**Crystals of space group Fm-3m: effective electron mass and minimum direct gap**

The table lists the effective electron mass and minimum direct gap of 8 crystals of space group Fm-3m, calculated with SCAN in VASP. A relaxation with r2SCAN precedes these calculations and supplies the structures.

```json
[
  {"crystal": "K2SnF6", "electron mass (mₑ)": 0.700, "minimum direct gap (eV)": 6.36},
  {"crystal": "K2SeBr6", "electron mass (mₑ)": 0.363, "minimum direct gap (eV)": 2.25},
  {"crystal": "K2SnCl6", "electron mass (mₑ)": 0.482, "minimum direct gap (eV)": 2.90},
  {"crystal": "Ag2PtCl6", "electron mass (mₑ)": 0.533, "minimum direct gap (eV)": 1.73},
  {"crystal": "Li2PtCl6", "electron mass (mₑ)": 0.561, "minimum direct gap (eV)": 1.95},
  {"crystal": "Cs2PdF6", "electron mass (mₑ)": 3.194, "minimum direct gap (eV)": 3.00},
  {"crystal": "K2SnBr6", "electron mass (mₑ)": 0.339, "minimum direct gap (eV)": 1.54},
  {"crystal": "Mg2ZrHfO6", "electron mass (mₑ)": 0.291, "minimum direct gap (eV)": 1.37}
]
```

The smallest minimum direct gap belongs to Mg2ZrHfO6 (1.37 eV), the largest minimum direct gap to K2SnF6 (6.36 eV). The minimum direct gap and the effective electron mass tend to rise together: a larger minimum direct gap usually comes with a larger effective electron mass. The tendency does not hold for K2SeBr6 and Ag2PtCl6. Although K2SeBr6 has a larger minimum direct gap (2.25 eV against 1.73 eV), its effective electron mass is smaller than that of Ag2PtCl6 (0.363 mₑ against 0.533 mₑ). The comparison of K2SnCl6 with Li2PtCl6 shows the same kind of departure. With 2.90 eV against 1.95 eV, K2SnCl6 has the larger minimum direct gap, but its effective electron mass of 0.482 mₑ is smaller than that of Li2PtCl6, which is 0.561 mₑ. Each step down the group lowers the minimum direct gap, as the series K2SnF6 6.36 eV, K2SnCl6 2.90 eV, K2SnBr6 1.54 eV shows.